Elastic constant C11, lattice parameter a and bulk modulus of crystals of space group I4/mmm that contain carbon

MACE calculations with MACE-MPA-0 supplied the elastic constant C11, lattice parameter a and bulk modulus of the 12 crystals of space group I4/mmm that contain carbon tabulated below.

| crystal | C11 (GPa) | a (Å) | bulk modulus (GPa) |
|---|---|---|---|
| HfTa2C3 | 645.61 | 3.20 | 343.30 |
| Hf2Ta3C5 | 635.15 | 3.21 | 339.22 |
| V2WC3 | 546.61 | 3.00 | 332.36 |
| Hf2WC3 | 611.03 | 3.21 | 329.82 |
| Nb2VCN2 | 518.41 | 3.04 | 292.53 |
| Ti4TaC5 | 565.82 | 3.09 | 291.28 |
| Hf3CN2 | 520.42 | 3.23 | 290.76 |
| HfTi2CN2 | 512.07 | 3.11 | 270.20 |
| Zr2HfCN2 | 492.81 | 3.26 | 265.56 |
| HfTi2C3 | 491.69 | 3.16 | 244.37 |
| CaC2 | 106.85 | 3.91 | 64.76 |
| SrC2 | 102.21 | 4.09 | 62.98 |

Crystals with a higher elastic constant C11 tend to have a higher bulk modulus as well. Compared with V2WC3, Hf2WC3 has a higher elastic constant C11, 611.03 GPa against 546.61 GPa. Even so, its bulk modulus of 329.82 GPa is lower than that of V2WC3, 332.36 GPa. A mean elastic constant C11 of 558.40 GPa holds for the 7 crystals that contain hafnium. For the remaining crystals it is 367.98 GPa. Of the crystals listed, HfTa2C3 has the highest elastic constant C11, 645.61 GPa, and SrC2 the lowest, 102.21 GPa.